For this exercise, the minimum direct gaps of 15 crystals that contain oxygen were calculated with r2SCAN+D3(BJ), using VASP 6.6.1, and collected in the table below. Before these calculations, the crystal structures had been relaxed with PBEsol. Only the mean atomic mass was independent of the calculations, being fixed by the formula of each crystal.

| crystal | structure | minimum direct gap (eV) | mean atomic mass (u) |
|---|---|---|---|
| ZnAl4CdO8 | Cm | 2.551 | 30 |
| SnO2 | P2_13 | 2.757 | 50 |
| Li4SiO4 | Cmcm | 6.145 | 13 |
| ZnCd5O6 | P-3m1 | 0.221 | 60 |
| CO2 | P6_422 | 7.060 | 15 |
| Bi2SO2 | I4/mmm | 1.931 | 96 |
| La3Al3N2O6 | Cm | 3.022 | 44 |
| GeO2 | P2_13 | 4.019 | 35 |
| SnO2 | P6_422 | 2.688 | 50 |
| SiGeAs2O | Cc | 1.252 | 53 |
| SiO2 | P4_12_12 | 6.178 | 20 |
| SiO2 | P6_222 | 6.399 | 20 |
| Li2O | Pn-3m | 3.807 | 10 |
| K2Na2I2O | I4/mmm | 1.982 | 56 |
| KBe2BO3F2 | R32 | 6.867 | 17 |

Crystals with a higher mean atomic mass mostly had a smaller minimum direct gap, though the tendency was not strict. Comparing SiO2 (P6_222) with Li2O gave a counterexample. The mean atomic mass of SiO2 (P6_222), 20 u, was higher than that of Li2O, 10 u, whereas its minimum direct gap, 6.399 eV, was larger than the 3.807 eV found for Li2O. The minimum direct gap was largest for CO2 and smallest for ZnCd5O6, with values of 7.060 eV and 0.221 eV.